# Point defects in crystals that contain oxygen: outward shift of the neighbours, gap between filled and empty levels and maximum shift of a host atom

For 10 point defects in crystals that contain oxygen, the table gives outward shift of the neighbours, gap between filled and empty levels and maximum shift of a host atom as calculated with PBE in the unnamed plane-wave code.

| crystal | crystal structure | defect | mean outward shift of neighbours (Å) | gap between filled and empty levels (eV) | max. shift of a host atom (Å) |
|---|---|---|---|---|---|
| AlGaIn2O6 | P-6m2 | Ga-on-In antisite, cell of 30 atoms | −0.13 | 1.54 | 0.13 |
| WMoO6 | P4mm | W-on-Mo antisite, cell of 32 atoms | 0.01 | 0.29 | 0.01 |
| Na6MgO4 | P6_3mc | O vacancy (6-fold site), cell of 43 atoms | 0.05 | 0.48 | 0.18 |
| Hf3GeO8 | C2 | O vacancy (site 4 of 4), cell of 23 atoms | −0.28 | 3.72 | 0.37 |
| ZrHfTi2O8 | P2 | Hf-on-Ti antisite (site 1 of 2), cell of 36 atoms | 0.09 | 2.93 | 0.11 |
| LiSiNO | Pca2_1 | Li-on-Si antisite, cell of 32 atoms | 0.19 | 0.16 | 0.32 |
| Zr4HfO10 | I4/m | Hf-on-Zr antisite, cell of 45 atoms | −0.01 | 3.38 | 0.01 |
| ZrHfO4 | Pmmn | Hf-on-Zr antisite, cell of 48 atoms | −0.01 | 4.24 | 0.01 |
| HfCdO3 | Cm | Hf vacancy (7-fold site), cell of 29 atoms | 0.33 | 0.03 | 1.06 |
| TaNb2BiO10 | Amm2 | O vacancy (site 2 of 6), cell of 27 atoms | 0.08 | 1.58 | 0.66 |

Gap between filled and empty levels and outward shift of the neighbours tend to move in opposite directions, a larger gap between filled and empty levels mostly paired with a smaller outward shift of the neighbours. One exception is the Hf-on-Ti antisite in ZrHfTi2O8. Its gap between filled and empty levels is larger than that of the W-on-Mo antisite in WMoO6, 2.93 eV against 0.29 eV, but its outward shift of the neighbours is larger, 0.09 Å against 0.01 Å. The largest outward shift of the neighbours in the table belongs to the Hf vacancy in HfCdO3, 0.33 Å, the smallest to the O vacancy in Hf3GeO8, −0.28 Å.